Band gaps of selected crystals with the wurtzite structure

Using PySCF at the B3PW91 level, the band gaps were obtained for 9 crystals with the wurtzite structure. They are listed below. All structures were first relaxed using PBE. The mean atomic mass column is obtained from the formula, not from the calculations.

```
crystal  band gap (eV)  mean atomic mass (u)
BN                7.03                    12
AlN               5.91                    20
ZnS               3.39                    49
GaN               3.15                    42
InP               1.48                    73
SiGe              1.42                    50
InN               0.80                    64
InAs              0.53                    95
GeSn              0.42                    96
```

The band gap ranges from 0.42 eV for GeSn to 7.03 eV for BN. The band gap tends to fall as the mean atomic mass rises. Compare ZnS with GaN: the mean atomic mass is 49 u and 42 u respectively, so ZnS has the higher mean atomic mass, yet its band gap is larger (3.39 eV against 3.15 eV).